Poisson's ratio, transverse speed of sound, elastic constant C44 and shear modulus across a set of crystals that contain arsenic

Using SevenNet 0.13.0 with SevenNet-l3i5+D3(BJ), the Poisson's ratio, transverse speed of sound, elastic constant C44 and shear modulus were calculated for 13 crystals that contain arsenic, and the results are gathered in the table.

| crystal | structure | Poisson's ratio | transverse speed of sound (km/s) | C44 (GPa) | shear modulus (GPa) |
|---|---|---|---|---|---|
| ScPdAs | half-Heusler | 0.4394 | 1.575 | 28.06 | 16 |
| Ga3In2As4N | R3m | 0.3333 | 1.999 | 17.87 | 22 |
| Mg3As2 | P-3m1 | 0.3249 | 2.566 | 28.61 | 24 |
| Al4GaAs4P | I-4 | 0.3220 | 2.866 | 43.25 | 31 |
| AlAs | wurtzite | 0.3214 | 2.827 | 24.67 | 30 |
| Al2AsP | P-4m2 | 0.3179 | 3.425 | 50.17 | 36 |
| GaAs | zinc blende | 0.3169 | 2.293 | 36.10 | 28 |
| AlInAs2 | I-42d | 0.3139 | 2.322 | 32.62 | 25 |
| GaAs | wurtzite | 0.3135 | 2.270 | 21.91 | 27 |
| Al2In3As3P2 | R3m | 0.2966 | 2.563 | 25.92 | 30 |
| AlAsO3 | R3m | 0.2956 | 3.547 | 37.21 | 55 |
| Ga2AsP | P-4m2 | 0.2924 | 2.692 | 45.59 | 35 |
| As2O3 | Fd-3m | 0.1727 | 1.554 | 11.09 | 9 |

Looking down the table, the crystals with a higher shear modulus mostly show a higher elastic constant C44 as well. AlAs does not fit this tendency: its shear modulus is higher than that of AlInAs2 (30 GPa against 25 GPa), yet its elastic constant C44 is lower (24.67 GPa against 32.62 GPa). On average, the elastic constant C44 comes to 41.23 GPa for the 4 crystals that contain phosphorus and to 26.46 GPa for the others.